# Data set: density of states near the Fermi level and defect formation energy of point defects in crystals that contain niobium

For each of 8 point defects in crystals that contain niobium, the file records the density of states near the Fermi level and defect formation energy as calculated with LDA using GPAW.

| crystal | crystal structure | defect | DOS within 0.4 eV of the Fermi level (states/eV per atom) | defect formation energy (eV) |
|---|---|---|---|---|
| TiNbO4 | P-42_1m | O vacancy (next to 1 Nb and 2 Ti), cell of 23 atoms | 0.592 | 6.55 |
| Hf3Nb2Ga3 | P6_3/mcm | Hf-on-Nb antisite, cell of 32 atoms | 0.582 | 0.18 |
| Ti3NbAl2C2 | P3m1 | Al vacancy (next to 6 Al, 3 Nb and 3 Ti), cell of 31 atoms | 0.490 | 3.38 |
| TiNb2Al9 | C2/m | Al vacancy (site 4 of 4), cell of 23 atoms | 0.449 | 2.55 |
| NbAlRu2 | Heusler | Nb vacancy, cell of 31 atoms | 0.435 | 4.63 |
| TaNbWC3 | I4mm | Ta-on-Nb antisite, cell of 30 atoms | 0.352 | -0.05 |
| Ta3Nb2C5 | C2/m | Ta-on-Nb antisite, cell of 30 atoms | 0.327 | -0.06 |
| TiNbAlC | P-3m1 | H interstitial, cell of 33 atoms | 0.318 | -0.28 |

In most cases, the entries with a higher density of states near the Fermi level are also those with a higher defect formation energy. The Hf-on-Nb antisite in Hf3Nb2Ga3 and the Nb vacancy in NbAlRu2 go against this tendency. The density of states near the Fermi level of the Hf-on-Nb antisite in Hf3Nb2Ga3 is higher (0.582 states/eV per atom compared with 0.435 states/eV per atom), but its defect formation energy, at 0.18 eV, is lower than the 4.63 eV of the Nb vacancy in NbAlRu2. Of the crystals listed, the H interstitial in TiNbAlC has the lowest density of states near the Fermi level (0.318 states/eV per atom) and the O vacancy in TiNbO4 the highest (0.592 states/eV per atom). Defect energies are given for neutral defects, with atoms exchanged with the pure elements.